Table of minimum direct gaps for crystals that contain indium

Below are the minimum direct gaps of 12 crystals that contain indium. They were calculated with LDA. The program was Quantum ESPRESSO 7.5. The structures used here were not relaxed with the same method. Their relaxation had been done with PBE+D3(BJ). The column for mean atomic mass needs no calculation. It is taken from the chemical formula.

| crystal | minimum direct gap (eV) | mean atomic mass (u) |
|---|---|---|
| AlInPCl (R3m) | 1.4 | 52.1 |
| Ga3InTeSe3 (P3m1) | 0.2 | 86.1 |
| LiInPI (R3m) | 0.9 | 69.9 |
| In2B4P3N3 (Amm2) | 0.6 | 34.0 |
| In2SeS (R3m) | 0.2 | 85.2 |
| GaInS2 (P3m1) | 0.7 | 62.2 |
| LiInPBr (R3m) | 1.2 | 58.2 |
| AlInO3 (R3m) | 0.6 | 38.0 |
| InB5N6 (P-62m) | 3.2 | 21.1 |
| InH3O3 (P2_1/c) | 2.9 | 23.7 |
| In2SeS (P-3m1) | 0.3 | 85.2 |
| InAlN2 (P3m1) | 1.1 | 42.5 |

The 3 crystals that contain selenium have a mean minimum direct gap of 0.2 eV. The remaining crystals have a mean of 1.4 eV. Where the minimum direct gap is larger, the mean atomic mass is usually lower. Compare LiInPBr with In2B4P3N3. The minimum direct gap is larger for LiInPBr (1.2 eV against 0.6 eV). The mean atomic mass is higher for LiInPBr (58.2 u against 34.0 u). This runs against the tendency.